Table of maximum atomic spin moment and mean nearest-neighbour distance for sheets that contain phosphorus

Here you find 10 sheets that contain phosphorus. For each of them, the maximum atomic spin moment and mean nearest-neighbour distance were calculated with PBE in the unnamed code, and the table shows the results.

```
crystal    max. spin moment of an atom (μB)  mean nearest-neighbour distance (Å)
Fe2AsPTe6                              0.07                               2.5085
NiPSe3                                 1.08                               2.2959
NiPSe2S                                1.16                               2.2115
MnPSe3                                 4.29                               2.3220
MnPS3                                  4.27                               2.1628
MgTiP2S6                               1.19                               2.1713
MnPTe3                                 3.92                               2.5252
NiPSeS2                                1.22                               2.1710
NiPS3                                  1.26                               2.1391
Ni2P2Se5S                              1.12                               2.2418
```

- The largest maximum atomic spin moment in the table belongs to MnPSe3 and the smallest maximum atomic spin moment to Fe2AsPTe6.
- If you sort the crystals by mean nearest-neighbour distance, the maximum atomic spin moment column shows no clear pattern.
- If you split the table into the 3 crystals that contain manganese and the rest, the mean maximum atomic spin moment is 4.16 μB for the first group and 1.01 μB for the second.
- Compare MnPS3 and MgTiP2S6. Their mean nearest-neighbour distance is almost equal, at 2.1628 Å and 2.1713 Å, while the maximum atomic spin moment is 4.27 μB for MnPS3 and 1.19 μB for MgTiP2S6.